Listed below are the calculated density, lattice parameter a and minimum direct gap of 8 crystals with the cubic perovskite structure. The calculations were done with PBE+SOC in SIESTA 5.4.2. The mean atomic mass in the table is not a result of the calculations. It follows directly from the chemical formula.

```
crystal  mean atomic mass (u)  density (g/cm³)  a (Å)  minimum direct gap (eV)
CsPbBr3                   116            4.443  6.007                      0.6
CsPbF3                     79            5.729  4.864                      1.8
CsHgF3                     78            6.605  4.613                      2.8
CsCaF3                     46            4.068  4.545                      7.0
CsCdF3                     60            5.458  4.514                      4.2
RbCdF3                     51            4.661  4.495                      4.3
BaTiO3                     47            5.934  4.026                      1.8
SrTiO3                     37            4.988  3.938                      2.2
```

- At the two ends of the range in lattice parameter a are CsPbBr3, with 6.007 Å, and SrTiO3, with 3.938 Å.
- Looking down the table, one sees that the mean atomic mass mostly follows the lattice parameter a: crystals with a larger lattice parameter a usually have a higher mean atomic mass.
- A comparison of CsCaF3 with RbCdF3 runs against this tendency: CsCaF3 has a larger lattice parameter a (4.545 Å against 4.495 Å), and yet its mean atomic mass, 46 u, is lower than the 51 u of RbCdF3.
- For the 5 crystals that contain caesium, the mean lattice parameter a comes to 4.909 Å. The other crystals give a mean of 4.153 Å.